Worked example with point defects in crystals that contain indium and their substitution energy, change in volume per atom and distance to the site's neighbours

Each row of the table below is one of 8 point defects in crystals that contain indium. The columns give the substitution energy, change in volume per atom and distance to the site's neighbours, which we calculated with PET-OMat-S in UPET.

| crystal | crystal structure | defect | substitution energy (eV) | change in volume (%) | mean distance to neighbours (Å) |
|---|---|---|---|---|---|
| AgInTe2 | I-42d | Pb-doped, cell of 32 atoms | 0.790 | 1.23 | 3.059 |
| In2AsP | Pmn2_1 | Se-doped, cell of 32 atoms | −0.508 | 0.63 | 2.774 |
| In3SbAs2 | P3m1 | Ge-doped, cell of 24 atoms | 0.612 | −1.89 | 2.654 |
| GaIn2AsP2 | P3m1 | Hg-doped, cell of 36 atoms | 1.257 | −0.11 | 2.569 |
| GaIn2As2P | P3m1 | Mg-doped, cell of 24 atoms | −0.124 | −1.08 | 2.561 |
| In2FeS4 | spinel | Ag-doped, cell of 28 atoms | −0.015 | 2.04 | 2.516 |
| CuInS2 | I-42d | Mn-doped, cell of 32 atoms | 0.085 | 1.37 | 2.405 |
| In2O3 | R-3c | Ga-doped, cell of 30 atoms | −0.292 | −2.11 | 2.082 |

In this set of crystals, the substitution energy told us little about the change in volume per atom. We saw no clear pattern between them.

All defects were treated as neutral, and their energies were given for atoms exchanged with the pure elements.